# Properties of crystals of two elements: maximum lasting d-shell moment and maximum instantaneous d-shell moment

Calculations with PBEsol+DMFT in w2dynamics 1.1.5 on the bands of Quantum ESPRESSO 7.5 supplied the maximum lasting d-shell moment and maximum instantaneous d-shell moment shown below for 9 crystals of two elements. All structures used here had first been relaxed with r2SCAN. The DMFT results are for the paramagnetic state at 600 K. The mean atomic mass requires no calculation beyond the formula itself.

```
crystal,max. lasting moment of a d shell (μB),mean atomic mass (u),max. instantaneous moment of a d shell (μB)
Al2Co (I4_1/amd),0.2,38,1.31
Al5Fe3 (P4/mmm),0.3,38,1.63
Mn2N (P-31m),2.6,41,3.10
FeSi (P2_13),0.3,42,1.62
NbN (I4_1md),0.0,53,1.57
Fe7Co (Fm-3m),1.6,56,2.34
VRu3 (Cu3Au type),0.1,89,1.84
InMo (P4/nmm),0.1,105,1.76
TaV (P4/nmm),0.4,116,1.91
```

- On the whole, the maximum lasting d-shell moment is larger where the maximum instantaneous d-shell moment is larger.
- One exception is VRu3: its maximum instantaneous d-shell moment of 1.84 μB is larger than the 1.62 μB of FeSi, but its maximum lasting d-shell moment, 0.1 μB, is smaller than that of FeSi, 0.3 μB.
- No crystal in the table exceeds the maximum lasting d-shell moment of Mn2N, which is 2.6 μB, and none falls below that of NbN, which is 0.0 μB.